Each row holds one of 7 crystals that contain hafnium. The columns give the longitudinal speed of sound and shear modulus, calculated with PBEsol in the unnamed plane-wave code.

| crystal | structure | longitudinal speed of sound (km/s) | shear modulus (GPa) |
|---|---|---|---|
| YZrHf2 | Pmm2 | 4.0 | 50 |
| CaHfN2 | I4_1/amd | 6.1 | 89 |
| HfSnO4 | Cmmm | 6.4 | 96 |
| HfMoSi | Fmmm | 5.7 | 112 |
| HfVB2 | P4/mmm | 6.3 | 119 |
| ZrHfTiN3 | Imm2 | 7.4 | 168 |
| Hf3TiN4 | Cmmm | 6.5 | 172 |

The largest value of the shear modulus is 172 GPa, for Hf3TiN4. The smallest is 50 GPa, for YZrHf2. A higher shear modulus tends to go with a higher longitudinal speed of sound. The rule does not hold for every pair. Against the trend, the longitudinal speed of sound of HfMoSi is lower than that of CaHfN2, at 5.7 km/s against 6.1 km/s. This holds although the shear modulus of HfMoSi is higher, at 112 GPa against 89 GPa.